## Crystals that contain rubidium compared by minimum direct gap and volume per atom

We calculated the minimum direct gap and volume per atom of 11 crystals that contain rubidium with SCAN, using VASP, and collected the results in the table below. Unlike the other columns, the mean atomic mass is simply worked out from the formula.

| crystal | structure | mean atomic mass (u) | minimum direct gap (eV) | volume per atom (Å³) |
|---|---|---|---|---|
| RbMnSb | P4/nmm | 87.4 | 1.0 | 31.462 |
| RbPbI2Br | P4/mmm | 125.3 | 1.6 | 46.873 |
| RbBiS2 | R-3m | 89.6 | 1.9 | 28.718 |
| Rb2O | antifluorite | 62.3 | 2.4 | 25.453 |
| Rb2ZrCl6 | Fm-3m | 52.8 | 4.0 | 29.009 |
| Cs3RbI4 | Im-3m | 124.0 | 4.1 | 47.315 |
| RbZn2BBr2O3 | R32 | 48.3 | 4.5 | 23.220 |
| RbBr | rock salt | 82.7 | 4.9 | 40.900 |
| Cs3RbBr4 | Im-3m | 100.5 | 4.9 | 38.840 |
| Cs3RbCl4 | Im-3m | 78.2 | 5.7 | 33.958 |
| Cs3RbF4 | Im-3m | 70.0 | 6.9 | 22.704 |

The volume per atom is largest for Cs3RbI4 (47.315 Å³) and smallest for Cs3RbF4 (22.704 Å³). Broadly speaking, the crystals whose volume per atom is larger are also the ones whose mean atomic mass is higher. One exception is Cs3RbCl4 compared with RbBiS2: Cs3RbCl4 has the larger volume per atom of the two (33.958 Å³ against 28.718 Å³), yet its mean atomic mass is lower (78.2 u against 89.6 u). For the series Cs3RbF4 22.704 Å³, Cs3RbCl4 33.958 Å³, Cs3RbBr4 38.840 Å³, Cs3RbI4 47.315 Å³, replacing the element with the next one down the group raises the volume per atom every time. The volume per atom barely differs between RbBiS2 (28.718 Å³) and Rb2ZrCl6 (29.009 Å³), yet the mean atomic mass is 89.6 u for the first and 52.8 u for the second.